Below are 14 crystals of space group P4/mbm with their band gap, mean nearest-neighbour distance and formation energy, calculated with PBE using Quantum ESPRESSO.

| crystal | band gap (eV) | mean nearest-neighbour distance (Å) | formation energy (eV/atom) |
|---|---|---|---|
| CsGeI3 | 0.638 | 3.221 | -0.9603 |
| Sr2ZrPbO6 | 1.187 | 2.222 | -2.4854 |
| Hf2Ni2Sn | 0.000 | 2.644 | -0.5576 |
| La2InNi2 | 0.000 | 2.824 | -0.4390 |
| Sr2TiSnO6 | 1.998 | 2.126 | -2.6657 |
| Sr2TiIrO6 | 0.000 | 2.095 | -2.3803 |
| RbTlF4 | 2.195 | 2.347 | -2.1370 |
| RbBF4 | 5.973 | 1.824 | -2.3850 |
| LiTaO3 | 2.479 | 2.062 | -2.6223 |
| Sr2Pb3 | 0.000 | 3.277 | -0.4591 |
| RbScF4 | 6.112 | 2.201 | -3.5983 |
| CsPbI3 | 1.593 | 3.386 | -1.1631 |
| NaNbO3 | 1.671 | 2.105 | -2.5022 |
| Sr2ZrSnO6 | 2.706 | 2.191 | -2.7490 |

By mean nearest-neighbour distance, CsPbI3 comes out on top with 3.386 Å and RbBF4 at the bottom with 1.824 Å. The formation energy mostly goes up with the mean nearest-neighbour distance. The tendency does not hold for RbScF4 and RbBF4. With 2.201 Å, RbScF4 has a larger mean nearest-neighbour distance than RbBF4 (1.824 Å), while its formation energy, -3.5983 eV/atom, is lower than that of RbBF4 (-2.3850 eV/atom). CsPbI3 and La2InNi2 are another exception. CsPbI3 has the larger mean nearest-neighbour distance (3.386 Å against 2.824 Å), yet its formation energy is lower than that of La2InNi2: -1.1631 eV/atom against -0.4390 eV/atom. Measured band gaps are usually larger than those calculated with PBE.